Crystals that contain boron: mean nearest-neighbour distance and density

Given below are mean nearest-neighbour distance and density of 8 crystals that contain boron, as calculated with PBE+D4 using VASP. Mean atomic masses are taken from the formulas, not from the calculations.

```
crystal           mean atomic mass (u)  mean nearest-neighbour distance (Å)  density (g/cm³)
Ga3BAs4 (P-43m)                     65                                2.256            5.348
B2SbAs (P-4m2)                      55                                2.136            5.801
GaB3As4 (P-43m)                     50                                2.147            5.322
AlBAs2 (P-3m1)                      47                                2.171            4.476
InBP2 (P-4m2)                       47                                2.164            4.448
LiHgB2C2 (P-3m1)                    42                                1.909            6.775
AlBN2 (P3m1)                        16                                1.645            3.311
BN (wurtzite)                       12                                1.560            3.501
```

Where the mean nearest-neighbour distance is larger, the mean atomic mass is usually higher as well. The trend is not followed by AlBAs2 and B2SbAs. The mean nearest-neighbour distance of AlBAs2 is larger (2.171 Å, against 2.136 Å for B2SbAs), while the mean atomic mass of AlBAs2, at 47 u, is lower than the 55 u of B2SbAs. The mean nearest-neighbour distance ranges from 1.560 Å for BN to 2.256 Å for Ga3BAs4.